The following minimum optical phonon frequency, Young's modulus and density of 6 crystals of space group Cm were calculated with VASP at the rev-vdW-DF2 level.

| crystal | min. optical phonon at Γ (cm⁻¹) | Young's modulus (GPa) | density (g/cm³) |
|---|---|---|---|
| W3TeSe2S3 | 101 | 88.06 | 8.57 |
| AsP5 | 87 | 61.89 | 3.17 |
| SbP5 | 85 | 57.95 | 3.65 |
| TiPtSe2S2 | 92 | 57.82 | 6.38 |
| BiP5 | 82 | 57.49 | 4.75 |
| PtSnSe2S2 | 82 | 54.96 | 6.60 |

The Young's modulus tends to follow the minimum optical phonon frequency: a higher minimum optical phonon frequency usually comes with a higher Young's modulus. TiPtSe2S2 and AsP5 go against this tendency: TiPtSe2S2 has the higher minimum optical phonon frequency (92 cm⁻¹ against 87 cm⁻¹), yet its Young's modulus is lower (57.82 GPa against 61.89 GPa). The Young's moduli span 54.96 GPa (PtSnSe2S2) to 88.06 GPa (W3TeSe2S3).

Calculations of this kind do not show whether all of these crystals can be made. Some of them exist only on paper.